Here we collect the maximum zone-centre phonon frequency without LO shift, Poisson's ratio and formation energy of 8 crystals that contain oxygen. Every value was calculated with SevenNet-l3i5, using SevenNet 0.13.0.

| crystal | structure | max. phonon at Γ, no LO shift (cm⁻¹) | Poisson's ratio | formation energy (eV/atom) |
|---|---|---|---|---|
| ScInO3 | cubic perovskite | 619.02 | 0.38 | -1.8045 |
| Sc6O | P-31m | 443.04 | 0.36 | -0.9628 |
| Hf2NbO6 | P-3m1 | 558.65 | 0.33 | -3.0396 |
| MgTiGeO5 | Amm2 | 763.45 | 0.31 | -2.4143 |
| Ca2Ge3O8 | C2/m | 665.93 | 0.31 | -2.1641 |
| Sc2Ti2O7 | Fd-3m | 782.46 | 0.30 | -3.1756 |
| BaSrTiSnO6 | Pmm2 | 729.17 | 0.25 | -2.6527 |
| KBe2BCl2O3 | R32 | 1241.60 | 0.24 | -2.3788 |

No crystal here goes above the Poisson's ratio of ScInO3, which is 0.38, or below that of KBe2BCl2O3, which is 0.24. On the whole, crystals with a higher Poisson's ratio have a lower maximum zone-centre phonon frequency without LO shift, though not every pair follows this. Not every crystal fits, though. ScInO3 has a higher Poisson's ratio than Sc6O (0.38 against 0.36), yet a higher maximum zone-centre phonon frequency without LO shift (619.02 cm⁻¹ against 443.04 cm⁻¹). On average, the Poisson's ratio is 0.35 for the 3 crystals that contain scandium and 0.29 for the rest.